# Results for crystals that contain oxygen: effective electron mass and band gap

For 14 crystals that contain oxygen, the effective electron mass and band gap were calculated with PBEsol using CP2K 2026.2, and the results are gathered in the following table. Before these calculations were carried out, the crystal structures had been relaxed with a different method, PBE. The mean atomic mass listed in the table is not a result of the calculations but follows directly from the chemical formula.

| crystal | structure | electron mass (mₑ) | band gap (eV) | mean atomic mass (u) |
|---|---|---|---|---|
| Sc2SiGeO7 | Cm | 2.281 | 4.28 | 28 |
| ZrHfTiGeO8 | I-4 | 2.279 | 3.17 | 43 |
| TiSiO4 | C2 | 2.123 | 3.54 | 23 |
| LuScAl2O6 | Pmma | 1.436 | 3.66 | 37 |
| LaYNb2O8 | C2 | 1.296 | 3.66 | 45 |
| LaAlBi2O6 | R3 | 0.833 | 2.70 | 68 |
| CdCo4HgO8 | F-43m | 0.746 | 0.42 | 48 |
| SrZr2PbO6 | Cm | 0.647 | 3.45 | 57 |
| PbZrO3 | I4/m | 0.404 | 2.31 | 69 |
| LaHf2AgO6 | P4/mmm | 0.402 | 1.49 | 70 |
| ZnSiO3 | Cm | 0.325 | 0.73 | 28 |
| Hf2Sn3O10 | Cmmm | 0.306 | 1.99 | 58 |
| Ba3ZrSnPbO9 | Amm2 | 0.225 | 0.72 | 65 |
| AlGa5In2O12 | P1 | 0.210 | 1.64 | 40 |

There is a general tendency for the effective electron mass to increase along with the band gap: a larger band gap usually goes together with a larger effective electron mass. The comparison between Hf2Sn3O10 and CdCo4HgO8 does not fit this picture. The band gap of Hf2Sn3O10 is 1.99 eV, larger than the 0.42 eV of CdCo4HgO8, but the effective electron mass of Hf2Sn3O10 is smaller, at 0.306 mₑ compared with 0.746 mₑ. Of all the crystals listed, Sc2SiGeO7 shows the largest band gap (4.28 eV), while the smallest band gap belongs to CdCo4HgO8 (0.42 eV).